**The density of states near the Fermi level, mean nearest-neighbour distance and work function of films with (111) faces**

For 9 films with (111) faces, the following table gives the density of states near the Fermi level, mean nearest-neighbour distance and work function as calculated with PBEsol in VASP.

```
crystal	crystal structure	film	DOS within 0.2 eV of the Fermi level (states/eV per atom)	mean nearest-neighbour distance (Å)	work function (eV)
Co(111)	fcc	10.0 Å	1.124	2.41	5.200
Co3Pt(111)	Cu3Au type	4.2 Å	1.039	2.42	5.199
CoSi2(111)	fluorite	12.3 Å	0.520	2.28	5.071
NiCu3(111)	–	8 Å, Cu at the surface	0.503	2.47	4.972
Zr(111)	–	10 Å, Zr at the surface	1.584	3.05	4.359
MgZr3(111)	Cu3Au type	10.2 Å	1.260	3.00	4.081
Rb2WCl6(111)	Fm-3m	22.7 Å	1.190	2.60	3.979
Ta(111)	bcc	7.6 Å	1.175	2.68	3.840
Ti2Ni(111)	antifluorite	13.3 Å	1.707	2.48	3.011
```

The density of states near the Fermi level ranges from 0.503 states/eV per atom for NiCu3(111) up to 1.707 states/eV per atom for Ti2Ni(111). As a rule of thumb, the mean nearest-neighbour distance tends to be larger where the density of states near the Fermi level is higher. There are exceptions. Not all crystals follow this pattern. The density of states near the Fermi level is higher for Co(111) (1.124 states/eV per atom) than for NiCu3(111) (0.503 states/eV per atom), whereas the mean nearest-neighbour distance of Co(111) (2.41 Å) is smaller than that of NiCu3(111) (2.47 Å). Comparing Ti2Ni(111) with MgZr3(111) gives a further exception. Although Ti2Ni(111) has the higher density of states near the Fermi level of the two (1.707 states/eV per atom versus 1.260 states/eV per atom), its mean nearest-neighbour distance is smaller: 2.48 Å for Ti2Ni(111) and 3.00 Å for MgZr3(111).